**Formation energy, mean nearest-neighbour distance and density for a set of crystals of space group P2/m**

The table lists the formation energy, mean nearest-neighbour distance and density of 12 crystals of space group P2/m, calculated with rev-vdW-DF2 in Quantum ESPRESSO. The calculations do not provide the mean atomic mass. It is obtained from the formula of each crystal.

```
crystal	formation energy (eV/atom)	mean nearest-neighbour distance (Å)	density (g/cm³)	mean atomic mass (u)
TiPtS4	-0.898	2.417	5.41	61.9
HfPtS4	-1.020	2.453	6.81	83.6
PtReSe4	-0.141	2.515	9.31	116.2
PtMoSe4	-0.264	2.540	7.92	101.2
ZrSnS4	-1.043	2.568	4.09	56.4
MoSnSe4	-0.327	2.580	6.23	88.4
Zr2HfTaSe8	-1.205	2.649	6.72	97.8
WSnTe4	0.019	2.780	7.68	135.5
CdPbBr4	-1.097	2.865	5.47	106.5
GeSnSb4Te8	-0.142	3.031	6.28	121.4
CdPbI4	-0.874	3.077	5.78	137.9
SnPbI4	-0.871	3.216	5.51	138.9
```

Of all crystals listed, SnPbI4 has the largest mean nearest-neighbour distance (3.216 Å), while TiPtS4 has the smallest mean nearest-neighbour distance (2.417 Å). The mean atomic mass mostly increases with the mean nearest-neighbour distance, so a larger mean nearest-neighbour distance usually means a higher mean atomic mass. A departure from this pattern appears for MoSnSe4 and PtReSe4. The mean nearest-neighbour distance is larger for MoSnSe4 (2.580 Å) than for PtReSe4 (2.515 Å), yet the mean atomic mass is lower for MoSnSe4 (88.4 u) than for PtReSe4 (116.2 u). A further exception is found for ZrSnS4 relative to HfPtS4. Its mean nearest-neighbour distance of 2.568 Å is larger than the value of 2.453 Å for HfPtS4. Its mean atomic mass, however, is lower, at 56.4 u compared with 83.6 u.